**Maximum gap near the Fermi level, change in volume per atom and distance to the site's neighbours for a set of point defects in crystals that contain zinc**

The table lists maximum gap near the Fermi level, change in volume per atom and distance to the site's neighbours for 12 point defects in crystals that contain zinc. All values were calculated with r2SCAN+rVV10 in the unnamed code.

```json
[
  {"crystal": "ZnTe", "crystal structure": "zinc blende", "defect": "3.7% Cl", "max. gap near the Fermi level (eV)": 1.45, "change in volume (%)": 0.00, "mean distance to neighbours (Å)": 2.63},
  {"crystal": "Cu2ZnSnS4", "crystal structure": "I-42m", "defect": "Ca-doped, cell of 32 atoms", "max. gap near the Fermi level (eV)": 0.46, "change in volume (%)": 1.43, "mean distance to neighbours (Å)": 2.62},
  {"crystal": "ZnGeP2", "crystal structure": "I-42d", "defect": "Si-doped, cell of 32 atoms", "max. gap near the Fermi level (eV)": 1.04, "change in volume (%)": 0.42, "mean distance to neighbours (Å)": 2.37},
  {"crystal": "ZnSnAs2", "crystal structure": "I-42d", "defect": "Cu-doped, cell of 32 atoms", "max. gap near the Fermi level (eV)": 0.25, "change in volume (%)": -0.85, "mean distance to neighbours (Å)": 2.36},
  {"crystal": "ZnAlNO", "crystal structure": "Pmc2_1", "defect": "Cl-doped, cell of 32 atoms", "max. gap near the Fermi level (eV)": 2.31, "change in volume (%)": 5.03, "mean distance to neighbours (Å)": 2.31},
  {"crystal": "ZnO", "crystal structure": "zinc blende", "defect": "Pb-doped, cell of 32 atoms", "max. gap near the Fermi level (eV)": 1.57, "change in volume (%)": 3.58, "mean distance to neighbours (Å)": 2.31},
  {"crystal": "ZnAg2SnS4", "crystal structure": "I-42m", "defect": "Ge-doped, cell of 32 atoms", "max. gap near the Fermi level (eV)": 0.74, "change in volume (%)": -1.68, "mean distance to neighbours (Å)": 2.25},
  {"crystal": "ZnSnP2", "crystal structure": "I-42d", "defect": "Ni-doped, cell of 40 atoms", "max. gap near the Fermi level (eV)": 0.73, "change in volume (%)": -2.33, "mean distance to neighbours (Å)": 2.23},
  {"crystal": "ZnAg2SiO4", "crystal structure": "Pc", "defect": "Cd-doped, cell of 32 atoms", "max. gap near the Fermi level (eV)": 0.81, "change in volume (%)": 2.02, "mean distance to neighbours (Å)": 2.15},
  {"crystal": "Mg2Zn3O5", "crystal structure": "R3m", "defect": "6.67% F", "max. gap near the Fermi level (eV)": 1.27, "change in volume (%)": 2.24, "mean distance to neighbours (Å)": 2.15},
  {"crystal": "ZnSiN2", "crystal structure": "Pna2_1", "defect": "Sn-doped, cell of 32 atoms", "max. gap near the Fermi level (eV)": 3.31, "change in volume (%)": 3.53, "mean distance to neighbours (Å)": 2.01},
  {"crystal": "MgZnO2", "crystal structure": "R3m", "defect": "14.3% Al", "max. gap near the Fermi level (eV)": 2.01, "change in volume (%)": 0.10, "mean distance to neighbours (Å)": 1.79}
]
```

At 3.31 eV, the maximum gap near the Fermi level of Sn-doped ZnSiN2 is the largest in the table. The smallest is that of Cu-doped ZnSnAs2, at 0.25 eV. A tendency is seen: as the change in volume per atom rises, the maximum gap near the Fermi level mostly rises with it. Compare Ca-doped Cu2ZnSnS4 (change in volume per atom 1.43 %, maximum gap near the Fermi level 0.46 eV) with ZnTe with 3.7% Cl (change in volume per atom 0.00 %, maximum gap near the Fermi level 1.45 eV). Ca-doped Cu2ZnSnS4 has the larger change in volume per atom, yet the smaller maximum gap near the Fermi level. Another exception is given by Cd-doped ZnAg2SiO4 and MgZnO2 with 14.3% Al. The change in volume per atom of Cd-doped ZnAg2SiO4 is larger, at 2.02 % against 0.10 %, but its maximum gap near the Fermi level of 0.81 eV is smaller than that of MgZnO2 with 14.3% Al, which is 2.01 eV. A mean maximum gap near the Fermi level of 0.55 eV is found for the 4 crystals that contain tin, against 1.72 eV for the rest. With almost equal change in volume per atom, 3.58 % for Pb-doped ZnO and 3.53 % for Sn-doped ZnSiN2, the two still differ clearly in maximum gap near the Fermi level (1.57 eV and 3.31 eV).